The table lists the mean nearest-neighbour distance and ionisation energy of 10 films with (100) faces that contain fluorine, calculated with PBEsol in VASP.

| crystal | crystal structure | film | mean nearest-neighbour distance (Å) | ionisation energy (eV) |
|---|---|---|---|---|
| NaBF4(100) | Cmcm | 6.8 Å | 1.5570 | 9.4 |
| Li2AgF6(100) | P4_2/mnm | 9.5 Å | 1.8909 | 8.8 |
| MgFeF4(100) | Cmmm | 6.7 Å | 1.9633 | 5.7 |
| MgCdF4(100) | Cmmm | 13.9 Å | 2.0282 | 8.3 |
| LiSbBr2F2(100) | Pmn2_1 | 5.9 Å | 2.1712 | 6.0 |
| SnPbOF2(100) | Pmmn | 8.0 Å | 2.2305 | 5.9 |
| CaHgF4(100) | Cmmm | 10.9 Å | 2.2356 | 7.8 |
| Cd2HgF6(100) | Immm | 5.8 Å | 2.2990 | 7.2 |
| SrZnAsF(100) | P4/nmm | 4.1 Å | 2.4087 | 4.1 |
| BaCdSbF(100) | P4/nmm | 9.1 Å | 2.6816 | 3.2 |

In most cases, the crystals with the larger mean nearest-neighbour distance have the lower ionisation energy. CaHgF4(100) and MgFeF4(100) run against this: CaHgF4(100) has the larger mean nearest-neighbour distance (2.2356 Å against 1.9633 Å), yet its ionisation energy is higher (7.8 eV against 5.7 eV). Cd2HgF6(100) and SnPbOF2(100) also run against the tendency, since the mean nearest-neighbour distance is larger for Cd2HgF6(100) (2.2990 Å against 2.2305 Å) but the ionisation energy of Cd2HgF6(100) (7.2 eV) is higher than that of SnPbOF2(100) (5.9 eV). Of all entries, NaBF4(100) has the highest ionisation energy (9.4 eV) and BaCdSbF(100) the lowest (3.2 eV).